# Table of volume per atom, minimum optical phonon frequency, bulk modulus and maximum zone-centre phonon frequency without LO shift for crystals of three elements

Below are volume per atom, minimum optical phonon frequency, bulk modulus and maximum zone-centre phonon frequency without LO shift of 9 crystals of three elements. We calculated them with the unnamed plane-wave code at the PBEsol level.

```
crystal             volume per atom (Å³)  min. optical phonon at Γ (cm⁻¹)  bulk modulus (GPa)  max. phonon at Γ, no LO shift (cm⁻¹)
SiCN2 (Pmn2_1)                       8.9                            154.9              203.32                                1159.5
AlWC2 (P-6m2)                       11.4                            223.5              247.64                                 721.5
Hg6Se5S (P3m1)                      28.3                             16.3               52.19                                 245.0
La3YN (Pm-3m)                       27.1                             78.0               56.51                                 232.2
MgCu4P2 (P4_2/mnm)                  13.3                             82.6              124.12                                 369.8
YMnAl (P4/nmm)                      19.7                            105.4               79.30                                 333.8
ZrMo3N4 (P-6m2)                     10.3                             94.5              338.10                                 660.6
Ti4CN3 (I4/mmm)                      9.4                            202.2              292.28                                 652.6
Ta2NbN3 (P-62c)                     11.2                            151.6              319.29                                 686.9
```

Of all entries, Hg6Se5S has the largest volume per atom, 28.3 Å³. SiCN2 has the smallest one, 8.9 Å³. Crystals with a higher maximum zone-centre phonon frequency without LO shift mostly have a smaller volume per atom. AlWC2 and Ti4CN3 go against this tendency. AlWC2 has the higher maximum zone-centre phonon frequency without LO shift (721.5 cm⁻¹ against 652.6 cm⁻¹), but its volume per atom is larger (11.4 Å³ against 9.4 Å³). Among the entries, 3 contain carbon. Their volume per atom averages 9.9 Å³, while the other crystals average 18.3 Å³.